## Electron affinity, band gap and ionisation energy across a set of sheets that contain hafnium

The table summarizes PBE0@PBE results from GPAW 26.7.0 for the electron affinity, band gap and ionisation energy of 10 sheets that contain hafnium. We used crystal structures relaxed earlier with PBE+D3(BJ).

```
crystal,form,electron affinity (eV),band gap (eV),ionisation energy (eV)
ZrHf2Se6,4 layers,4.516,1.7,6.242
HfS2,2 layers,4.509,2.7,7.217
Zr3HfSe8,2 layers,4.506,1.8,6.303
ZrHfSe2S2,single layer,4.506,2.1,6.611
ZrHfS4,single layer,4.504,2.7,7.251
ZrHf2Se4S2,single layer,4.409,2.0,6.446
HfSe2,2 layers,4.391,1.9,6.261
ZrHf3Se4S4,single layer,4.338,2.2,6.549
HfS3,2 layers,4.124,2.7,6.822
HfNCl,2 layers,3.167,4.0,7.195
```

Broadly, crystals with a higher ionisation energy also tend to have a larger band gap. Not every crystal follows this pattern. Compare ZrHfS4 and HfNCl, whose ionisation energy values are 7.251 eV and 7.195 eV, respectively. Although the ionisation energy of ZrHfS4 is higher, its band gap (2.7 eV) is smaller than that of HfNCl (4.0 eV). The ionisation energy of HfS2, 7.217 eV, is close to that of HfNCl, 7.195 eV. Their band gap values, however, are clearly apart (2.7 eV for HfS2 and 4.0 eV for HfNCl). Splitting the table helps here: the 6 crystals that contain selenium average 6.402 eV in ionisation energy, the remaining ones 7.121 eV.